The 11 crystals of space group Pm-3m that contain chlorine in the table below are compared by their Grüneisen parameter and effective electron mass, which were computed with Quantum ESPRESSO at the PBEsol level.

```
crystal	Grüneisen parameter at 300 K	electron mass (mₑ)
K4HCl3	1.724	0.961
Ba3SrCl8	1.766	0.615
Rb4BrCl3	1.654	0.405
CsK3Cl4	1.699	0.440
K4ICl3	1.829	0.407
Na4Br3Cl	1.736	0.327
Rb4ICl3	1.896	0.399
K4H3Cl	1.345	0.521
Na4BrCl3	1.723	0.367
BaSr3Cl8	1.818	0.576
Rb4Br3Cl	1.652	0.379
```

At 1.896, the Grüneisen parameter of Rb4ICl3 is the largest in the table, whereas K4H3Cl has the smallest Grüneisen parameter, with 1.345. Knowing the Grüneisen parameter of a crystal in this table does not give a clear indication of its effective electron mass. In terms of Grüneisen parameter, K4HCl3 and Na4Br3Cl are almost the same (1.724 against 1.736), whereas their effective electron mass is clearly different (0.961 mₑ against 0.327 mₑ).